**Table of density and mean nearest-neighbour distance for crystals that contain tantalum**

The following table gives the density and mean nearest-neighbour distance of 10 crystals that contain tantalum. The values are results of PBEsol calculations carried out in VASP 6.6.1. Only the mean atomic mass is not a computed value. It is given by the formula of each crystal.

| crystal | density (g/cm³) | mean atomic mass (u) | mean nearest-neighbour distance (Å) |
|---|---|---|---|
| Zr2HfTaSi4 (Pmmm) | 8.06 | 81.78 | 2.6656 |
| HfTaNi2 (P4/mmm) | 13.39 | 119.21 | 2.6328 |
| Ta6NiGe2 (P-62m) | 14.68 | 143.29 | 2.5940 |
| HfTaSi4 (F222) | 8.73 | 78.63 | 2.5781 |
| TaVS2 (R-3m) | 8.65 | 74.00 | 2.4621 |
| Ta2GaC (P6_3/mmc) | 13.15 | 110.91 | 2.3238 |
| Ca2TaBiO6 (P4/mmm) | 6.34 | 56.61 | 2.2155 |
| TiTa2Nb5C4 (P3m1) | 9.38 | 76.86 | 2.1697 |
| LaTa3Pb3O12 (R3m) | 9.94 | 78.70 | 2.0616 |
| Zr2TaNbO8 (P-4m2) | 7.57 | 48.69 | 2.0611 |

On the whole, the mean nearest-neighbour distance is larger where the mean atomic mass is higher. LaTa3Pb3O12 and TaVS2 do not fit the pattern. With 78.70 u, LaTa3Pb3O12 has a higher mean atomic mass than TaVS2 with 74.00 u, yet the mean nearest-neighbour distance of LaTa3Pb3O12 (2.0616 Å) is smaller than that of TaVS2 (2.4621 Å). A further exception is Ta6NiGe2: its mean atomic mass of 143.29 u is higher than the 81.78 u of Zr2HfTaSi4, yet its mean nearest-neighbour distance of 2.5940 Å is smaller than the 2.6656 Å of Zr2HfTaSi4. The largest mean nearest-neighbour distance belongs to Zr2HfTaSi4 (2.6656 Å) and the smallest to Zr2TaNbO8 (2.0611 Å). HfTaSi4 and LaTa3Pb3O12 are close in mean atomic mass, at 78.63 u and 78.70 u, yet distinctly apart in mean nearest-neighbour distance, at 2.5781 Å and 2.0616 Å.